Computed formation energy and band gap, crystals of space group F-43m that contain oxygen

This table holds formation energy and band gap of 12 crystals of space group F-43m that contain oxygen, each computed with r2SCAN using GPAW.

```
crystal	formation energy (eV/atom)	band gap (eV)
KSrNbBiO6	-2.3111	0.00
In5CuO8	-1.5873	0.00
CaLaAgTeO6	-1.9366	0.63
SrLaAgTeO6	-2.0160	0.70
BaLaAgTeO6	-2.0405	0.80
BaMgCdTeO6	-1.9818	0.85
Cr4CdCoO8	-2.0787	1.70
ZnCr4CoO8	-2.1597	1.75
BaNaHfNbO6	-3.1766	2.94
NaSrHfNbO6	-3.1829	3.02
NaCaHfNbO6	-3.1204	3.04
SrCaZrHfO6	-3.5126	4.08
```

As a rule, though not without exceptions, a crystal with a larger band gap has a lower formation energy. BaMgCdTeO6 and KSrNbBiO6 run against this: BaMgCdTeO6 has the larger band gap (0.85 eV against 0.00 eV), yet its formation energy is higher, -1.9818 eV/atom against -2.3111 eV/atom. Of all entries, In5CuO8 has the highest formation energy at -1.5873 eV/atom, while SrCaZrHfO6 has the lowest at -3.5126 eV/atom. Along CaLaAgTeO6 -1.9366 eV/atom, SrLaAgTeO6 -2.0160 eV/atom, BaLaAgTeO6 -2.0405 eV/atom, one element moves down its group and the formation energy falls at each step.